# Calculated formation energies of crystals of space group Pmm2

For 10 crystals of space group Pmm2, the formation energies listed here were calculated with PBE, using Quantum ESPRESSO 7.5. Mean atomic masses are taken from the formula rather than from the calculations.

| crystal | formation energy (eV/atom) | mean atomic mass (u) |
|---|---|---|
| In4AsN3 | 0.14 | 72.0 |
| Co2NiCu | 0.09 | 60.0 |
| Ti2V3Mo3 | -0.06 | 67.1 |
| GeBi2Te2Se2 | -0.14 | 129.1 |
| In4SbAs3 | -0.20 | 100.7 |
| Al3GaAs2P2 | -0.51 | 45.3 |
| YSc6AlN8 | -1.74 | 31.1 |
| W3MoO12 | -2.08 | 52.5 |
| TaVO5 | -2.53 | 44.6 |
| BaTi2SnO6 | -2.70 | 44.8 |

As a rule, the formation energy tends to be higher where the mean atomic mass is higher. For In4SbAs3, the mean atomic mass of 100.7 u exceeds the 60.0 u of Co2NiCu, yet its formation energy is lower, -0.20 eV/atom against 0.09 eV/atom, contrary to the trend. Similar in mean atomic mass (45.3 u and 44.8 u), the crystals Al3GaAs2P2 and BaTi2SnO6 nonetheless differ markedly in formation energy, at -0.51 eV/atom and -2.70 eV/atom.